Films with (11-20) faces: calculated electron affinity, ionisation energy and surface energy

Listed here are 8 films with (11-20) faces together with their electron affinity, ionisation energy and surface energy, as calculated in VASP 6.6.1 at the PBE level.

```
crystal            crystal structure    film  electron affinity (eV)  ionisation energy (eV)  surface energy (J/m²)
Sr2H3I(11-20)                  P-3m1   6.4 Å                     1.3                    3.94                    0.4
Mg3ZnO4(11-20)                  R-3m   4.5 Å                     3.7                    4.32                    2.1
Pb2SeS(11-20)                   P3m1  10.1 Å                     3.0                    4.49                    0.1
Al4GaSbAs4(11-20)                R3m   8.3 Å                     4.1                    5.11                    0.6
ZnCd2Te3(11-20)                 P3m1   9.1 Å                     3.9                    5.31                    0.2
Mg2ZnHgTe4(11-20)                R3m   4.6 Å                     3.4                    5.56                    0.2
AlP(11-20)                  wurtzite  15.5 Å                     3.8                    5.69                    0.8
CaHfO2F2(11-20)                  R3m   5.6 Å                     2.7                    7.19                    0.6
```

The ionisation energy shows no obvious dependence on the electron affinity across the table.